For 14 single layers, the table gives the electron affinity, ionisation energy and minimum direct gap, as calculated with PBE in PySCF. The geometries used here come from a relaxation with PBEsol.

<table>
<tr><th>crystal</th><th>electron affinity (eV)</th><th>ionisation energy (eV)</th><th>minimum direct gap (eV)</th></tr>
<tr><td>ZnBiSbTe4</td><td>4.336</td><td>4.722</td><td>0.818</td></tr>
<tr><td>W3MoTe8</td><td>3.516</td><td>4.725</td><td>1.209</td></tr>
<tr><td>PtTe2</td><td>3.948</td><td>4.756</td><td>1.118</td></tr>
<tr><td>CdBiSbTe4</td><td>4.326</td><td>4.942</td><td>0.842</td></tr>
<tr><td>Bi4Te3S3</td><td>5.072</td><td>5.568</td><td>0.829</td></tr>
<tr><td>W3MoS8</td><td>3.748</td><td>5.651</td><td>1.904</td></tr>
<tr><td>HfSeS</td><td>5.064</td><td>5.851</td><td>1.684</td></tr>
<tr><td>GeSnSe4</td><td>5.610</td><td>5.892</td><td>0.445</td></tr>
<tr><td>Na2SnH6O6</td><td>1.706</td><td>5.910</td><td>4.204</td></tr>
<tr><td>Ti2SeS3</td><td>5.827</td><td>6.212</td><td>0.472</td></tr>
<tr><td>TiSeS</td><td>5.771</td><td>6.260</td><td>0.836</td></tr>
<tr><td>GeSnS4</td><td>5.712</td><td>6.752</td><td>1.237</td></tr>
<tr><td>ZnTeO4</td><td>6.159</td><td>8.121</td><td>2.321</td></tr>
<tr><td>GeSnO4</td><td>6.010</td><td>8.860</td><td>3.185</td></tr>
</table>

The highest ionisation energy belongs to GeSnO4, at 8.860 eV. The lowest belongs to ZnBiSbTe4, at 4.722 eV. Crystals with a larger electron affinity mostly have a higher ionisation energy as well.

This does not hold for ZnBiSbTe4 and Na2SnH6O6. The electron affinity of ZnBiSbTe4, 4.336 eV, exceeds the 1.706 eV of Na2SnH6O6, but the ionisation energy of ZnBiSbTe4 is lower: 4.722 eV against 5.910 eV. Mean ionisation energy: 7.630 eV for the 3 crystals that contain oxygen, 5.576 eV for the rest.